The following table holds calculated values of the density and Poisson's ratio for 8 crystals of two elements. The calculations were done with AM05 in VASP 6.6.1.

| crystal | density (g/cm³) | Poisson's ratio |
|---|---|---|
| CdCu (CsCl type) | 9.453 | 0.3606 |
| AuPd (CsCl type) | 16.021 | 0.3998 |
| Mg2Ge (antifluorite) | 3.104 | 0.1751 |
| WO3 (ReO3 type) | 6.969 | 0.2736 |
| BaB6 (Pm-3m) | 4.392 | 0.1558 |
| ZrOs (CsCl type) | 13.707 | 0.2962 |
| ThNi2 (cubic Laves) | 12.395 | 0.3489 |
| LaB6 (Pm-3m) | 4.803 | 0.2024 |

The highest Poisson's ratio in the table is found for AuPd (0.3998), and the lowest for BaB6 (0.1558). The Poisson's ratio and the density broadly rise together: the crystals with a higher Poisson's ratio mostly have a higher density. Against this tendency, CdCu has a higher Poisson's ratio than ZrOs (0.3606 against 0.2962) and still a lower density (9.453 g/cm³ against 13.707 g/cm³).